# Calculated band gaps of crystals that contain indium

Calculations with r2SCAN in GPAW provided the band gaps of 15 crystals that contain indium, which are summarized in the table below. The geometries were taken from an earlier relaxation with PBE. The mean atomic mass requires no calculation of the crystal. It is obtained from the formula alone. Whether each of these crystals can be made is not answered by calculations of this type, and some exist only on paper.

| crystal | mean atomic mass (u) | band gap (eV) |
|---|---|---|
| InAuTe2 (R3m) | 142 | 0.00 |
| Cs2InAuBr6 (I4/mmm) | 106 | 1.26 |
| ScAlIn2O6 (R3) | 40 | 3.02 |
| In3CuAg2Au9 (P3m1) | 160 | 0.00 |
| GaInAsP (Pmm2) | 73 | 0.51 |
| Ga3InO6 (Cm) | 42 | 2.24 |
| AlInBi2 (R3m) | 140 | 0.00 |
| Al3InB2As6 (Cm) | 56 | 0.56 |
| GaInP2 (Pmc2_1) | 62 | 1.27 |
| Ga3InAs3N (Pmm2) | 70 | 0.00 |
| In2PN (P3m1) | 69 | 0.00 |
| AlInO3 (R32) | 38 | 2.96 |
| InAu7O4 (C2/m) | 130 | 0.67 |
| GaInBi2 (P3m1) | 151 | 0.00 |
| In2AsP (R3m) | 84 | 0.27 |

When the crystals are compared pairwise, the one with the higher mean atomic mass mostly has the smaller band gap. Not every pair follows the rule. For InAu7O4 the mean atomic mass is 130 u and for In2PN it is 69 u, yet the band gap of InAu7O4 (0.67 eV) is larger than that of In2PN (0.00 eV). The mean band gap is 0.35 eV for the crystals outside the group of 4 that contain oxygen, and 2.22 eV within that group.